**Crystals of space group Cm that contain phosphorus and their calculated transverse speed of sound and Poisson's ratio**

In a series of UPET calculations with PET-MAD-S 1.6, the transverse speed of sound and Poisson's ratio were determined for 11 crystals of space group Cm that contain phosphorus, and the table summarizes the outcome. The mean atomic mass in the table is not a result of the calculations but follows directly from the chemical formula.

```
crystal        mean atomic mass (u)  transverse speed of sound (km/s)  Poisson's ratio
Al6As3P2N                      38.6                               3.8            0.256
Al3Ga2InAs3P3                  54.4                               3.2            0.258
WMoP3N                         64.5                               3.9            0.205
In5SbAs3P                      95.2                               2.1            0.302
TaNb5P6                        69.3                               3.7            0.257
AlIn3Sb2P2                     84.6                               2.3            0.289
B8PN7                          13.5                               9.6            0.133
In7AsP6                        76.0                               2.4            0.302
Ga7AsP6                        53.5                               3.3            0.238
Al5In2Sb4AsP2                  70.6                               2.7            0.273
Al7AsP6                        32.1                               4.3            0.251
```

Of all the crystals listed, B8PN7 shows the highest transverse speed of sound (9.6 km/s) and In5SbAs3P the lowest (2.1 km/s). On the whole, the transverse speed of sound is lower where the Poisson's ratio is higher, even if not every pair of crystals follows this pattern. Not all crystals follow the trend, as Al6As3P2N and Ga7AsP6 show. The Poisson's ratio is higher for Al6As3P2N (0.256 versus 0.238), but the transverse speed of sound of Al6As3P2N, 3.8 km/s, is higher than that of Ga7AsP6, 3.3 km/s. When one element is exchanged for the next one down its group, as in Al7AsP6 4.3 km/s, Ga7AsP6 3.3 km/s, In7AsP6 2.4 km/s, the transverse speed of sound decreases at each step. The calculations leave open whether each crystal can be made in practice, and some of them exist only on paper.